**Electron affinity, ionisation energy and band gap of films with (100) faces**

For 12 films with (100) faces, the electron affinity, ionisation energy and band gap given here were computed with HSE06, using VASP 6.6.1. Structural relaxation was done separately, with PBEsol, prior to the calculations reported here.

<table>
<tr><th>crystal</th><th>crystal structure</th><th>film</th><th>electron affinity (eV)</th><th>ionisation energy (eV)</th><th>band gap (eV)</th></tr>
<tr><td>NbAs(100)</td><td>I4_1md</td><td>3.4 Å</td><td>4.77</td><td>4.94</td><td>0.169</td></tr>
<tr><td>Ta2FeO6(100)</td><td>P4_2/mnm</td><td>7.2 Å</td><td>4.65</td><td>6.72</td><td>2.066</td></tr>
<tr><td>Pb2SeS(100)</td><td>P4/nmm</td><td>8.6 Å</td><td>3.29</td><td>4.86</td><td>1.574</td></tr>
<tr><td>HfTiO4(100)</td><td>I-4m2</td><td>9.7 Å</td><td>3.60</td><td>7.44</td><td>3.839</td></tr>
<tr><td>AlGa4As4P(100)</td><td>I-4m2</td><td>4.0 Å</td><td>3.43</td><td>5.78</td><td>2.348</td></tr>
<tr><td>GeO2(100)</td><td>rutile</td><td>11.1 Å</td><td>5.94</td><td>9.80</td><td>3.856</td></tr>
<tr><td>LiBeAs(100)</td><td>P4/nmm</td><td>3.7 Å</td><td>2.25</td><td>4.32</td><td>2.073</td></tr>
<tr><td>In3As2P(100)</td><td>Imm2</td><td>6.4 Å</td><td>4.30</td><td>5.38</td><td>1.078</td></tr>
<tr><td>Te5Se(100)</td><td>C2</td><td>5.9 Å</td><td>4.93</td><td>5.56</td><td>0.628</td></tr>
<tr><td>GePbSeS(100)</td><td>Pmn2_1</td><td>8.1 Å</td><td>3.62</td><td>5.05</td><td>1.429</td></tr>
<tr><td>Al3As2P(100)</td><td>I-4m2</td><td>4.0 Å</td><td>3.51</td><td>6.18</td><td>2.671</td></tr>
<tr><td>CuAgS(100)</td><td>Cmcm</td><td>7.8 Å</td><td>3.79</td><td>6.31</td><td>2.517</td></tr>
</table>

On the whole, the band gap follows the ionisation energy. Where the ionisation energy is higher, the band gap is usually larger too. Not every pair follows it, however. For Te5Se(100) the ionisation energy is 5.56 eV and for LiBeAs(100) it is 4.32 eV, so Te5Se(100) has the higher ionisation energy, but its band gap of 0.628 eV is smaller than the 2.073 eV found for LiBeAs(100). The 3 crystals that contain oxygen have a mean band gap of 3.254 eV, while the remaining ones average 1.610 eV.